For 17 films with (100) faces, I calculated the minimum direct gap and ionisation energy with PBE, using SIESTA. The values are collected below.

```
crystal	crystal structure	film	minimum direct gap (eV)	ionisation energy (eV)
Si2CN4(100)	Aea2	13.8 Å	3.7	6.60
HfTiO4(100)	P-42_1m	4.8 Å	3.6	7.54
ScGaO3(100)	C2/m	6.3 Å	3.6	6.54
YScO3(100)	Pnma	5.7 Å	3.3	5.43
GeO2(100)	P4_12_12	5.0 Å	3.2	8.21
AlGaO3(100)	C2/m	11.9 Å	3.0	7.11
Sr2HfTiO6(100)	I4/m	8.5 Å	2.9	5.78
MgSiO3(100)	C2/m	5.2 Å	2.7	6.35
Al4N3F3(100)	C2	8.2 Å	2.5	4.91
LiAg3Cl4(100)	C2/m	6.4 Å	2.2	5.90
AlGa2P3(100)	Cmc2_1	17.5 Å	1.7	5.25
TiGeO4(100)	Cmmm	13.0 Å	1.5	7.54
CsAuBr3(100)	I4/mmm	7.9 Å	1.3	6.33
AlGaInAs3(100)	Imm2	8.3 Å	1.2	4.89
In3Sb2As(100)	I-4m2	4.6 Å	1.0	4.73
Ga2InBi3(100)	I-4m2	4.6 Å	0.6	4.16
KLaPdO3(100)	C2/m	19.6 Å	0.6	2.70
```

For Al4N3F3(100) the ionisation energy is 4.91 eV, and for AlGaInAs3(100) it is 4.89 eV, so the two are close. Their minimum direct gaps, however, are 2.5 eV and 1.2 eV. On the whole, the minimum direct gap follows the ionisation energy: where the ionisation energy is higher, the minimum direct gap is usually larger too. An exception is TiGeO4(100): its ionisation energy (7.54 eV) is higher than that of YScO3(100) (5.43 eV), yet its minimum direct gap (1.5 eV) is smaller than that of YScO3(100) (3.3 eV). For the 3 crystals that contain indium, the minimum direct gap averages 0.9 eV. The remaining crystals average 2.6 eV.